# Calculated minimum direct gaps of crystals that contain tin

Listed below are the minimum direct gaps of 11 crystals that contain tin, as calculated using mBJ and the VASP 6.6.1 code. Prior to these calculations, the geometries were relaxed with PBE. Unlike the other columns, the mean atomic mass is determined by the formula alone and is not a result of the calculations.

```
crystal,structure,minimum direct gap (eV),mean atomic mass (u)
Si2SnCO8,C2,4.8,26
Si3SnO8,C2,5.8,28
Mg2SiSnO6,Cm,4.1,29
SnSiO4,P2_1,4.5,35
TiMn2SnO6,R3,2.0,37
Zn2SnO4,spinel,2.1,45
Ge2SnN4,R3m,1.8,46
Si2GeSn3S12,P1,2.3,48
Si3Sn,Fmm2,0.9,51
SnPSe3,P2_1/c,1.8,77
Ge2SnTe2Se,Imm2,0.2,100
```

Crystals with a higher mean atomic mass tend to have a smaller minimum direct gap. An exception is Si2GeSn3S12: its mean atomic mass (48 u) is higher than that of TiMn2SnO6 (37 u), yet its minimum direct gap (2.3 eV) is larger than that of TiMn2SnO6 (2.0 eV). Among the crystals considered, Si3SnO8 has the largest minimum direct gap (5.8 eV) and Ge2SnTe2Se the smallest (0.2 eV).